Below are calculated values for 7 crystals that contain caesium. The table gives the volume per atom, density, band gap and maximum atomic spin moment, computed with r2SCAN in the unnamed code.

```
crystal    structure  volume per atom (Å³)  density (g/cm³)  band gap (eV)  max. spin moment of an atom (μB)
Cs2TlMoF6      Fm-3m                20.779            5.435            2.6                             1.706
CsNiCl3     P6_3/mmc                26.885            3.680            2.3                             1.601
Cs2MnS2         Ibam                33.410            3.826            2.0                             4.226
CsCrS2          R-3m                23.123            4.471            1.7                             2.884
CsFeS2          Immm                29.626            3.543            1.4                             3.267
Cs3CeF6        Fm-3m                26.296            4.122            1.0                             0.929
CsRbCuBr4      I-4m2                39.233            3.637            0.8                             0.480
```

In general, a larger volume per atom goes with a lower density. Cs2MnS2 and CsNiCl3 go against this. Cs2MnS2 has a larger volume per atom (33.410 Å³ against 26.885 Å³), yet its density is higher (3.826 g/cm³ against 3.680 g/cm³). Cs2MnS2 is denser than CsNiCl3, although it has the larger volume per atom. Its atoms are heavier on average: 76.98 u against 59.59 u. This explains the difference. Of all crystals in the table, CsRbCuBr4 has the largest volume per atom and Cs2TlMoF6 the smallest.